### Computed density of states near the Fermi level and surface energy, films with (111) faces

The table below gives calculated density of states near the Fermi level and surface energy for 13 films with (111) faces, obtained with r2SCAN as implemented in VASP.

```
crystal     crystal structure    film  DOS within 0.2 eV of the Fermi level (states/eV per atom)  surface energy (J/m²)
IrSi2(111)           fluorite   9.8 Å                                                       0.55                  1.182
Cr(111)                   bcc   7.3 Å                                                       0.85                  3.752
Ru2P(111)        antifluorite  12.7 Å                                                       1.22                  1.897
HfRh3(111)         Cu3Au type   9.0 Å                                                       0.93                  2.301
ThTl3(111)         Cu3Au type   8.2 Å                                                       0.83                  0.756
Ba(111)                   fcc   7.1 Å                                                       2.08                  0.312
Al(111)                   fcc   9.3 Å                                                       0.46                  0.967
Cu3Pt(111)         Cu3Au type  10.6 Å                                                       0.35                  1.603
Au(111)                   fcc  14.2 Å                                                       0.28                  0.873
Sr(111)                   bcc  13.5 Å                                                       1.54                  0.460
Ru(111)                   fcc  10.9 Å                                                       1.21                  2.493
TiPt3(111)         Cu3Au type   6.8 Å                                                       0.65                  1.970
Pd(111)                   fcc   4.5 Å                                                       2.25                  1.543
```

Sorting by density of states near the Fermi level does not bring the values of surface energy into any recognisable order.